For 10 crystals of space group Pmn2_1, effective electron mass, volume per atom and minimum direct gap were calculated with PBEsol using SIESTA. The results are tabulated below. Unlike the other columns, the mean atomic mass comes from the formula alone.

```
crystal    electron mass (mₑ)  volume per atom (Å³)  minimum direct gap (eV)  mean atomic mass (u)
HfWO5                    0.68                14.102                    0.902                  63.2
WSnO5                    0.63                14.259                    1.193                  54.6
ZrTiO4                   0.89                18.860                    3.336                  33.8
Li3PS4                   0.81                19.548                    2.688                  22.5
Zn2GaAgS4                0.15                20.545                    1.684                  54.6
Ag3PS4                   0.24                20.610                    1.295                  60.4
Au3PS4                   0.48                20.728                    1.268                  93.8
Mg2GaAgS4                0.21                22.217                    2.178                  44.3
GaCd2AgS4                0.13                23.228                    1.169                  66.3
GaAgHg2S4                0.06                23.622                    0.374                  88.4
```

The effective electron mass and the volume per atom largely run against each other: a larger effective electron mass usually comes with a smaller volume per atom. An exception: the effective electron mass of ZrTiO4 is larger than that of HfWO5 (0.89 mₑ against 0.68 mₑ), whereas its volume per atom is larger (18.860 Å³ against 14.102 Å³). Li3PS4 is a further exception: its effective electron mass is larger than that of WSnO5 (0.81 mₑ against 0.63 mₑ), yet its volume per atom is larger (19.548 Å³ against 14.259 Å³). The volume per atom is largest for GaAgHg2S4, at 23.622 Å³, and smallest for HfWO5, at 14.102 Å³. Averaged over the 7 crystals that contain sulfur, the volume per atom is 21.500 Å³. For the rest it is 15.740 Å³.